Band gaps for a set of crystals that contain rubidium

The band gaps given here for 16 crystals that contain rubidium are calculated values, obtained with rSCAN in GPAW. Prior to these calculations, the structures were relaxed with PBEsol. No calculation is involved in the mean atomic mass, which is given by the formula of each crystal.

```
crystal,structure,mean atomic mass (u),band gap (eV)
CsRbO2,Imm2,62.59,2.206
RbKPtI6,F-43m,120.12,0.409
RbLi4La,P6/mmm,42.02,0.000
Cs3RbSe6,Cm,95.80,0.902
CsRbTiI3Br3,C2,98.52,0.928
RbK3ZnP2,R3m,47.16,1.237
RbNa3,Fm-3m,38.61,0.000
Rb2S,antifluorite,67.67,2.377
CsRbSnI6,F-43m,122.05,0.151
Rb3Ge3I6Br2Cl,Cm,95.40,0.651
Rb2Se3,Cmc2_1,81.57,0.891
Rb2S,Pnma,67.67,2.631
Rb2ScTlCl6,Fm-3m,63.30,3.513
CsRb3Se6,Cm,86.31,0.949
RbO,Immm,50.73,2.287
CsRbSe3,Cmc2_1,91.06,0.840
```

No clear relation between the band gap and the mean atomic mass is apparent in this table. The 4 crystals that contain iodine have a mean band gap of 0.535 eV, against 1.486 eV for the remaining ones.

These results do not indicate whether every crystal listed can be made, and some of the crystals exist only on paper.